# Formation energy, elastic constant C11 and maximum zone-centre phonon frequency without LO shift for crystals that contain tellurium

Here we look at 11 crystals that contain tellurium. For each one, the table gives the formation energy, elastic constant C11 and maximum zone-centre phonon frequency without LO shift, calculated with PET-OMat-S using UPET.

```
crystal      structure  formation energy (eV/atom)  C11 (GPa)  max. phonon at Γ, no LO shift (cm⁻¹)
ScNbGe2Te2        P4mm                     -0.5899        135                                240.25
Zn5Te3Se2          R3m                     -0.5464         81                                218.28
Cd5Te2S3         I-4m2                     -0.5458         71                                251.53
Mg3Hg3Te5Se       P3m1                     -0.5431         55                                252.68
Pb5TeS4           R-3m                     -0.5121         79                                220.59
Li2FeTe2         P-4m2                     -0.4958         51                                340.39
Na6GeTe          P-6m2                     -0.3509         28                                183.89
ZnSnTeSe           R3m                     -0.3381         58                                219.20
RuTe2             Pa-3                     -0.3202        237                                219.14
B2TeS2          I4_1md                     -0.1330        161                                747.02
W5Te8            P-3m1                      0.3722        102                                203.15
```

The highest elastic constant C11 belongs to RuTe2 (237 GPa), and the lowest to Na6GeTe (28 GPa). Knowing the formation energy of a crystal here does not tell you much about its elastic constant C11.